### The mean nearest-neighbour distance and formation energy of crystals that contain gold

For 12 crystals that contain gold, we calculated the mean nearest-neighbour distance and formation energy with MACE-MPA-0, using MACE 0.3.16. The results are collected in the table that follows.

```
crystal    structure  mean nearest-neighbour distance (Å)  formation energy (eV/atom)
YAuO3            R32                                 2.22                       −1.63
NaAuO2          C2/m                                 2.15                       −0.90
NdAuSn        P6_3mc                                 2.93                       −0.85
ScAu2         I4/mmm                                 2.89                       −0.82
RbK2AuO       P4/mmm                                 2.88                       −0.78
MgAu       CsCl type                                 2.86                       −0.61
Li2AuSb        F-43m                                 2.86                       −0.53
Li3Au          Fm-3m                                 2.73                       −0.40
Ni3AuSn4        C2/m                                 2.60                       −0.22
InAuSb2         C2/m                                 2.89                       −0.02
Fe2Co3Au3       Pmmm                                 2.62                        0.17
AuIr       CsCl type                                 2.77                        0.64
```

The highest formation energy belongs to AuIr (0.64 eV/atom), while YAuO3 has the lowest (−1.63 eV/atom). There is no evident pattern connecting the formation energy with the mean nearest-neighbour distance among these crystals. Of the crystals in the table, 3 contain oxygen. Their mean formation energy is −1.10 eV/atom, against −0.29 eV/atom for the others.